**Point defects in crystals that contain oxygen: change in volume per atom, maximum gap near the Fermi level and distance to the site's neighbours**

We calculate the change in volume per atom, maximum gap near the Fermi level and distance to the site's neighbours of 13 point defects in crystals that contain oxygen with PBEsol, using VASP 6.6.1, and collect the results below.

```
crystal,crystal structure,defect,change in volume (%),max. gap near the Fermi level (eV),mean distance to neighbours (Å)
CrPO4,Cmcm,16.7% Sn,2.663,0.40,1.9275
HfSnO4,I4_1md,12.5% N,2.058,0.59,2.1370
WO3,P4/ncc,8.33% N,1.658,0.31,1.8063
Sr2ZrSnO6,I4/m,"Ba-doped, cell of 30 atoms",1.220,4.05,2.7990
HfTi3O8,Immm,"Nb-doped, cell of 36 atoms",1.182,2.14,1.9867
BaTiO3,R3m,"Sn-doped, −3% biaxial strain in the (0001) plane, cell of 35 atoms",0.591,2.09,2.0434
KLaTi2O6,P4/mmm,"N-doped, cell of 40 atoms",0.562,1.41,1.9211
MgZnGe2O6,R3,"Ga-doped, cell of 40 atoms",0.264,2.97,1.9823
YTaO4,C2/c,"Mo-doped, cell of 24 atoms",-0.204,2.50,1.8794
HfO2,P4_2/nmc,"12.5% F, −3% biaxial strain in the (001) plane",-0.545,3.47,2.2667
TaNbO5,Pm,"Ti-doped, cell of 28 atoms",-0.671,1.80,1.9779
Sr2GaSbO6,P4/mbm,"Si-doped, cell of 40 atoms",-0.750,0.56,1.8488
Ba2TiPbO6,Fm-3m,"Ni-doped, cell of 40 atoms",-1.951,0.89,1.9473
```

- Ba-doped Sr2ZrSnO6 tops the table in maximum gap near the Fermi level with 4.05 eV. WO3 with 8.33% N sits at the bottom with 0.31 eV.
- In general, where the distance to the site's neighbours is larger, the maximum gap near the Fermi level is larger too.
- One exception is HfSnO4 with 12.5% N compared with Mo-doped YTaO4. Its distance to the site's neighbours is larger (2.1370 Å against 1.8794 Å), while its maximum gap near the Fermi level is smaller (0.59 eV against 2.50 eV).